# Crystals of space group C2/m and their transverse speed of sound, density and linear thermal expansion coefficient at 300 K

This table lists transverse speed of sound, density and linear thermal expansion coefficient at 300 K for 14 crystals of space group C2/m, all calculated with PET-OMAD-S in UPET 0.3.1.

\begin{tabular}{lrrr}
\hline
crystal & transverse speed of sound (km/s) & density (g/cm³) & linear thermal expansion at 300 K (×10⁻⁶/K) \\
\hline
TaSb2 & 2.6 & 10.61 & 7.85 \\
TaAs2 & 2.9 & 10.34 & 6.83 \\
TaP2 & 3.4 & 8.64 & 4.69 \\
NbAs2 & 3.1 & 7.56 & 8.16 \\
NaLi2Rh3O6 & 3.0 & 6.20 & 18.61 \\
Lu2Si2O7 & 3.1 & 6.15 & -1.82 \\
AlIn2Cu3O6 & 3.0 & 6.11 & 6.78 \\
ScGa2Cu3O6 & 3.1 & 5.69 & 5.20 \\
BaMg2BiAs & 2.3 & 5.24 & 15.93 \\
Na3LuY2S6 & 2.6 & 3.90 & 17.21 \\
CsK2La3S6 & 2.2 & 3.86 & 24.88 \\
Ca6As2PI3 & 2.3 & 3.78 & 23.36 \\
Ba3SrLi4P4 & 2.8 & 3.76 & 17.50 \\
Ca2MgC3N6 & 3.1 & 2.39 & 10.76 \\
\hline
\end{tabular}

CsK2La3S6 has the largest linear thermal expansion coefficient at 300 K here, 24.88 ×10⁻⁶/K. At the other end is Lu2Si2O7, with -1.82 ×10⁻⁶/K. Transverse speed of sound and linear thermal expansion coefficient at 300 K mostly pull in opposite directions in this table. One exception is NaLi2Rh3O6 against TaSb2: NaLi2Rh3O6 has the higher transverse speed of sound (3.0 km/s versus 2.6 km/s), but its linear thermal expansion coefficient at 300 K is larger, 18.61 ×10⁻⁶/K versus 7.85 ×10⁻⁶/K. Averaged over the 3 crystals that contain tantalum, linear thermal expansion coefficient at 300 K comes to 6.46 ×10⁻⁶/K. For all the others it's 13.32 ×10⁻⁶/K. Here's a clean series where only one element changes down the group: TaP2 4.69 ×10⁻⁶/K, TaAs2 6.83 ×10⁻⁶/K, TaSb2 7.85 ×10⁻⁶/K. Linear thermal expansion coefficient at 300 K climbs at each step.